Below are 19 point defects in crystals that contain iron with their substitution energy and density of states near the Fermi level. Each value was calculated in VASP with PBE.

```
crystal    crystal structure                      defect  substitution energy (eV)  DOS within 0.4 eV of the Fermi level (states/eV per atom)
Fe                    I4/mmm  Cu-doped, cell of 32 atoms                      0.71                                                       1.30
FeNi4                   I4/m  Pt-doped, cell of 30 atoms                     -0.24                                                       1.17
FeCo                    R-3m  Zn-doped, cell of 32 atoms                     -0.23                                                       1.15
Fe6PdPt               P4/mmm  Pb-doped, cell of 32 atoms                      1.95                                                       1.06
FeNi3                 I4/mmm  Mn-doped, cell of 32 atoms                     -0.04                                                       1.01
FePd                    R-3m  Mn-doped, cell of 32 atoms                     -0.02                                                       0.98
YFe2             cubic Laves  Lu-doped, cell of 24 atoms                     -0.29                                                       0.97
FeCo3B2                 Fmm2  Ru-doped, cell of 36 atoms                      0.61                                                       0.96
FeNi                    Cmmm  Ru-doped, cell of 36 atoms                      0.47                                                       0.94
HfFe2            cubic Laves  Cu-doped, cell of 24 atoms                      0.75                                                       0.88
FeSn                  P6/mmm  Al-doped, cell of 36 atoms                     -0.37                                                       0.73
FeSb3                   Im-3  Ge-doped, cell of 32 atoms                      0.39                                                       0.72
AlGaFeCo                P4mm  Si-doped, cell of 32 atoms                     -0.88                                                       0.72
ZrFePdSi2              I-4m2  Na-doped, cell of 25 atoms                      2.25                                                       0.60
FeNiB2                Pmn2_1   S-doped, cell of 32 atoms                      2.76                                                       0.52
LiFeP                 P4/nmm  As-doped, cell of 24 atoms                      0.69                                                       0.52
GeFe2O4               spinel  Ga-doped, cell of 28 atoms                     -1.00                                                       0.47
FeCu2GeS4              I-42m  Al-doped, cell of 32 atoms                     -1.76                                                       0.37
FeB4                    Pnnm  Mn-doped, cell of 40 atoms                     -0.58                                                       0.32
```

The density of states near the Fermi level is highest for Cu-doped Fe and lowest for Mn-doped FeB4. The values are 1.30 states/eV per atom and 0.32 states/eV per atom. Knowing the density of states near the Fermi level of a crystal here does not help predict its substitution energy.

The defects are neutral. Their energies are for atoms exchanged with the pure elements.